I used UPET 0.3.1 with PET-OMat-S to calculate the elastic constant C11, density, elastic constant C33 and elastic constant C12 for 12 crystals that contain phosphorus. The table gives the values I obtained.

```
crystal      structure  C11 (GPa)  density (g/cm³)  C33 (GPa)  C12 (GPa)
TaP            WC type      291.2             11.0      439.3        123
Ta2NbP3          P-62c      182.1              8.4      276.0        154
Co2GeP           P-6m2      211.8              7.2      263.4        149
GaP           wurtzite      144.8              4.0      174.4         52
NbAgP2            R-3m      143.3              6.4      157.3         88
AlSb2P3          I-4m2       67.4              3.9      142.0         27
Al5Sb2P3           R3m      110.5              3.2      131.5         37
Al2Ga3Sb2P3        R3m      106.0              4.1      124.9         34
Ga7Sb4P3           R3m       98.0              4.9      113.1         32
In7As5P2           R3m       92.5              5.1      100.1         32
GaBiAsP           P3m1       86.0              5.6       34.8         25
Rb2K2PCl          R-3m       18.2              2.0       14.1          6
```

As far as I can see, the density tends to be higher where the elastic constant C11 is higher, with some exceptions. An example that breaks the pattern is GaP compared with GaBiAsP. Its elastic constant C11 (144.8 GPa) is higher than that of GaBiAsP (86.0 GPa), and still its density (4.0 g/cm³) is lower than the 5.6 g/cm³ of GaBiAsP. The 3 crystals that contain aluminium have a mean density of 3.7 g/cm³, while the others have a mean of 6.1 g/cm³.